# Volume per atom and net spin moment per atom, computed for crystals that contain lutetium

We calculated volume per atom and net spin moment per atom for 11 crystals that contain lutetium with PBE, using VASP 6.6.1, and put the results in the table below.

<table>
<tr><th>crystal</th><th>structure</th><th>volume per atom (Å³)</th><th>net moment per atom (μB)</th></tr>
<tr><td>Lu5Co19B6</td><td>P6/mmm</td><td>11.74</td><td>0.50</td></tr>
<tr><td>LuCr2Co2B</td><td>Cmm2</td><td>12.43</td><td>0.02</td></tr>
<tr><td>Lu2V3Cu9P7</td><td>Pm</td><td>13.64</td><td>0.05</td></tr>
<tr><td>LuNi5Sn</td><td>Pnma</td><td>13.98</td><td>0.00</td></tr>
<tr><td>Lu3Mn9Ni2</td><td>Immm</td><td>14.78</td><td>0.09</td></tr>
<tr><td>Lu4Ni7Ge6</td><td>Im-3m</td><td>15.53</td><td>0.00</td></tr>
<tr><td>Lu6Zn15Ni8</td><td>Fm-3m</td><td>15.92</td><td>0.00</td></tr>
<tr><td>Lu2Mn3Si6</td><td>Cmmm</td><td>16.03</td><td>0.47</td></tr>
<tr><td>LuMnGe</td><td>Pnma</td><td>18.31</td><td>0.00</td></tr>
<tr><td>Lu4MnGe8</td><td>Pmm2</td><td>19.70</td><td>0.19</td></tr>
<tr><td>Lu5In4Fe2</td><td>Pbam</td><td>22.46</td><td>0.22</td></tr>
</table>

If you only looked at volume per atom, you'd call Lu6Zn15Ni8 (15.92 Å³) and Lu2Mn3Si6 (16.03 Å³) alike. Their net spin moment per atom of 0.00 μB and 0.47 μB says otherwise. If you try to line up volume per atom against net spin moment per atom here, no pattern really shows up. The 4 crystals that contain nickel have a mean net spin moment per atom of 0.02 μB, the rest 0.21 μB.